Films with (001) faces: surface energy and mean nearest-neighbour distance

This table covers 16 films with (001) faces. The columns give surface energy and mean nearest-neighbour distance, calculated with PET-OMAD-S in UPET.

```
crystal     crystal structure    film  surface energy (J/m²)  mean nearest-neighbour distance (Å)
ZrB12(001)              Fm-3m   3.7 Å                   3.58                                1.756
Al2O3(001)               C2/m  16.5 Å                   1.67                                1.775
VO2(001)             P4_2/mnm   6.8 Å                   1.38                                1.820
HfN(001)            rock salt  18.0 Å                   1.43                                2.216
HfC(001)            rock salt  11.4 Å                   1.91                                2.257
Tc(001)                   fcc   3.9 Å                   3.15                                2.455
TiSi2(001)               Cmcm   7.1 Å                   1.86                                2.459
ZrSi2(001)               Cmcm   3.7 Å                   1.74                                2.488
RhRu3(001)               Cmcm   8.6 Å                   2.59                                2.550
AlAs(001)           rock salt  15.9 Å                   0.45                                2.558
IrRu2(001)               C2/m   6.2 Å                   3.30                                2.591
IrMo(001)                Pmma   4.8 Å                   2.61                                2.634
Ta8Au(001)             I4/mmm   3.4 Å                   2.70                                2.637
Ir(001)                   fcc  11.5 Å                   3.10                                2.659
Pd(001)                   fcc  11.6 Å                   1.77                                2.730
SrSi(001)                Cmcm  12.2 Å                   0.69                                2.800
```

Sorting by mean nearest-neighbour distance gives no clear order in the surface energy. For Tc(001) and TiSi2(001), the mean nearest-neighbour distance is close: 2.455 Å and 2.459 Å. The surface energy, however, is 3.15 J/m² for Tc(001) and 1.86 J/m² for TiSi2(001).